Maximum zone-centre phonon frequency without LO shift, minimum direct gap and minimum optical phonon frequency of crystals that contain rubidium

The table contains 14 crystals that contain rubidium. For each crystal it shows the maximum zone-centre phonon frequency without LO shift, minimum direct gap and minimum optical phonon frequency, calculated with PBEsol in VASP.

| crystal | structure | max. phonon at Γ, no LO shift (cm⁻¹) | minimum direct gap (eV) | min. optical phonon at Γ (cm⁻¹) |
|---|---|---|---|---|
| Rb2Al2Sb2O7 | P-3m1 | 995 | 3.595 | 39.1 |
| Rb2Sn2O3 | R-3m | 674 | 0.951 | 44.2 |
| RbNaMgF4 | P4/mmm | 519 | 5.122 | -142.0 |
| RbLi2BiI6 | Fm-3m | 129 | 2.391 | -154.2 |
| RbKIBr | P4/mmm | 113 | 3.989 | 27.8 |
| Rb2Ca2BrCl5 | Cmmm | 279 | 4.640 | -42.3 |
| RbKH2 | P4/mmm | 766 | 3.234 | 43.6 |
| RbIBr2 | P4/mmm | 224 | 1.239 | -31.0 |
| RbLiTa2O6 | P4/mmm | 896 | 2.145 | -206.2 |
| Rb2SnI4BrCl | I4mm | 263 | 0.228 | -30.1 |
| RbCdBr3 | cubic perovskite | 163 | 1.222 | 23.6 |
| RbN3 | P4/mmm | 2196 | 3.704 | 99.0 |
| RbScTiO4 | I4mm | 882 | 2.283 | -243.8 |
| Rb2HgSnTe4 | I-42m | 183 | 0.806 | 26.9 |

The largest minimum direct gap in the table belongs to RbNaMgF4 (5.122 eV), and the smallest to Rb2SnI4BrCl (0.228 eV). In this table, the maximum zone-centre phonon frequency without LO shift and the minimum direct gap show no clear relation. If we take the 3 crystals that contain tin, their average minimum direct gap is 0.662 eV. The remaining crystals average 3.051 eV.

Negative values in the phonon table are the usual way of writing imaginary frequencies. Their presence means the structure, as given, is not a stable one.